Here the calculated minimum direct gap, density and effective hole mass are shown for 8 crystals that contain tantalum. The values come from PBE calculations carried out in VASP.

| crystal | minimum direct gap (eV) | density (g/cm³) | hole mass (mₑ) |
|---|---|---|---|
| Ba2TaPS6 (R-3) | 0.73 | 4.871 | 0.183 |
| TaNbS5 (Pmn2_1) | 0.95 | 3.193 | 0.967 |
| TaAl3O7 (Cmmm) | 1.51 | 5.265 | 0.935 |
| Ta2Sn2Pb4O13 (Imm2) | 1.87 | 8.792 | 1.329 |
| Ta2AgHO6 (R3) | 2.40 | 7.281 | 3.010 |
| LuTaO4 (I-4m2) | 3.01 | 8.079 | 2.946 |
| LaYTa2O8 (P2) | 4.17 | 7.437 | 2.296 |
| LaHfTaO6 (P312) | 4.33 | 7.542 | 2.148 |

The highest density in the table belongs to Ta2Sn2Pb4O13 (8.792 g/cm³), and the lowest to TaNbS5 (3.193 g/cm³). Across most of the table, the crystals with a higher density are also the ones with a larger minimum direct gap. LaYTa2O8 and Ta2Sn2Pb4O13 are one counterexample. The density of Ta2Sn2Pb4O13 (8.792 g/cm³) is higher than that of LaYTa2O8 (7.437 g/cm³), but the minimum direct gap of Ta2Sn2Pb4O13 (1.87 eV) is smaller than that of LaYTa2O8 (4.17 eV).